Mean nearest-neighbour distance and effective electron mass of crystals that contain caesium: calculated values

This table holds calculated mean nearest-neighbour distance and effective electron mass for 9 crystals that contain caesium. The calculations used PBEsol+D3 and were run in SIESTA. The mean atomic mass is fixed by the formula of each crystal, so it is not an output of the calculations.

\begin{tabular}{lrrrr}
\hline
crystal & structure & mean atomic mass (u) & mean nearest-neighbour distance (Å) & electron mass (mₑ) \\
\hline
Cs2AgSbCl6 & Fm-3m & 70.8 & 2.831 & 0.353 \\
CsKAgSbCl6 & F-43m & 61.4 & 2.810 & 0.353 \\
CsK3Na4Se4 & P-43m & 54.8 & 3.135 & 0.279 \\
Cs2SiF6 & Fm-3m & 45.3 & 2.024 & 0.455 \\
CsKS3 & Cmc2\_1 & 53.6 & 2.572 & 0.646 \\
Cs2RbKS6 & Cm & 58.3 & 2.587 & 0.615 \\
Cs2PbO3 & Cmc2\_1 & 86.8 & 2.382 & 0.456 \\
Cs3KNa4Se4 & P-43m & 70.5 & 3.246 & 0.283 \\
Cs3BrCl2 & P-3m1 & 91.6 & 3.470 & 0.374 \\
\hline
\end{tabular}

The largest effective electron mass in the table belongs to CsKS3 (0.646 mₑ), the smallest to CsK3Na4Se4 (0.279 mₑ). Crystals with a larger mean nearest-neighbour distance mostly have a smaller effective electron mass. Against this trend, CsKS3 has an effective electron mass of 0.646 mₑ, which is larger than the 0.455 mₑ of Cs2SiF6, although its mean nearest-neighbour distance of 2.572 Å is larger than the 2.024 Å of Cs2SiF6.